The table lists surface energy and mean nearest-neighbour distance for 13 films with (100) faces that contain copper. All values were calculated with EAM in LAMMPS.

| crystal | crystal structure | film | surface energy (J/m²) | mean nearest-neighbour distance (Å) |
|---|---|---|---|---|
| Cu3Pt(100) | P2/m | 4.2 Å | 2.50 | 2.389 |
| AlCu3Pt4(100) | I4/mmm | 5.9 Å | 2.27 | 2.583 |
| NiCu6(100) | C2/m | 8.4 Å | 2.22 | 2.520 |
| Co2NiCu(100) | I4/mmm | 5.1 Å | 1.89 | 2.488 |
| CuAu2Pt3(100) | C2/m | 12.9 Å | 1.88 | 2.655 |
| Cu5Au2(100) | C2/m | 13.1 Å | 1.68 | 2.524 |
| NiCu5(100) | C2/m | 18.4 Å | 1.46 | 2.530 |
| Al3Cu4(100) | C2/m | 12.7 Å | 1.46 | 2.555 |
| TiCu2Mo(100) | Pmn2_1 | 6.6 Å | 1.41 | 2.605 |
| Al2Cu(100) | I4/mcm | 12.0 Å | 1.31 | 2.512 |
| Al4CuPt(100) | I422 | 12.3 Å | 1.25 | 2.597 |
| Al4Cu3(100) | C2/m | 17.4 Å | 1.21 | 2.555 |
| AlCu(100) | C2/m | 13.7 Å | 1.19 | 2.452 |

Mean nearest-neighbour distance and surface energy show no clear relation in this table. The mean nearest-neighbour distance ranges from 2.389 Å for Cu3Pt(100) to 2.655 Å for CuAu2Pt3(100).